We calculated mean nearest-neighbour distance, formation energy and density of states near the Fermi level for 11 crystals that contain aluminium. The method was HSE06 and the program was the unnamed code. The results are collected in the table below. Unlike the other columns, the mean atomic mass was not computed. It is simply read off from the formula.

| crystal | structure | mean nearest-neighbour distance (Å) | mean atomic mass (u) | formation energy (eV/atom) | DOS within 0.2 eV of the Fermi level (states/eV per atom) |
|---|---|---|---|---|---|
| AlIn3Sb3N | P3m1 | 2.53 | 93.8 | 0.120 | 0.11 |
| TiNbAl4 | Amm2 | 2.70 | 41.5 | −0.459 | 0.32 |
| TiAlCo2 | P4/mmm | 2.49 | 48.2 | −0.295 | 0.45 |
| Al2NiRh | Heusler | 2.54 | 53.9 | −0.963 | 0.48 |
| NbAl2W5 | P-4m2 | 2.56 | 133.3 | −0.123 | 0.23 |
| LaAlGa | P-6m2 | 2.80 | 78.5 | −0.715 | 0.43 |
| Ti2AlMo | P4/mmm | 2.72 | 54.7 | −0.374 | 0.42 |
| AlMoO4 | Cmmm | 1.89 | 31.2 | −2.361 | 0.06 |
| Nb3Al2Mo3 | R32 | 2.59 | 77.6 | −0.259 | 0.73 |
| AlGa3As3N | P3m1 | 2.26 | 59.4 | −0.247 | 0.05 |
| Al2W5Mo | P-4m2 | 2.55 | 133.6 | −0.090 | 0.34 |

Most crystals with a higher formation energy also have a higher mean atomic mass. This is a tendency, not a strict rule. The tendency does not hold everywhere. Take TiAlCo2 and LaAlGa. The formation energy of TiAlCo2 is −0.295 eV/atom and that of LaAlGa is −0.715 eV/atom, so TiAlCo2 has the higher formation energy. Even so, the mean atomic mass of TiAlCo2 is lower than that of LaAlGa, 48.2 u compared with 78.5 u. The highest formation energy in this set belongs to AlIn3Sb3N, and the lowest formation energy belongs to AlMoO4. Their values are 0.120 eV/atom and −2.361 eV/atom.